### Density and volume per atom of crystals that contain gadolinium

Table 1 lists the density and volume per atom of 7 crystals that contain gadolinium, calculated at the r2SCAN level with the unnamed code. The column of mean atomic masses follows from the composition alone and required no calculation.

```json
[
  {"crystal": "GdO (P4mm)", "density (g/cm³)": 10.71, "volume per atom (Å³)": 13.43, "mean atomic mass (u)": 86.62},
  {"crystal": "GdN (CsCl type)", "density (g/cm³)": 10.34, "volume per atom (Å³)": 13.76, "mean atomic mass (u)": 85.63},
  {"crystal": "GdN (P4mm)", "density (g/cm³)": 10.34, "volume per atom (Å³)": 13.76, "mean atomic mass (u)": 85.63},
  {"crystal": "GdN (I4mm)", "density (g/cm³)": 9.25, "volume per atom (Å³)": 15.37, "mean atomic mass (u)": 85.63},
  {"crystal": "GdAg (CsCl type)", "density (g/cm³)": 9.03, "volume per atom (Å³)": 24.37, "mean atomic mass (u)": 132.56},
  {"crystal": "GdCu2 (Imma)", "density (g/cm³)": 8.77, "volume per atom (Å³)": 17.95, "mean atomic mass (u)": 94.78},
  {"crystal": "GdMn (CsCl type)", "density (g/cm³)": 7.32, "volume per atom (Å³)": 24.06, "mean atomic mass (u)": 106.09}
]
```

GdAg shows the largest volume per atom in the set, 24.37 Å³, and GdO the smallest, 13.43 Å³. A higher density mostly goes together with a smaller volume per atom. One departure from this trend involves GdAg and GdCu2: although the density of GdAg is higher (9.03 g/cm³ versus 8.77 g/cm³), its volume per atom, 24.37 Å³, is larger than that of GdCu2, 17.95 Å³. GdAg is denser than GdCu2 even though its volume per atom is larger. The reason is the mean atomic mass, 132.56 u for GdAg against 94.78 u for GdCu2, which enters the density directly as mean mass divided by volume per atom.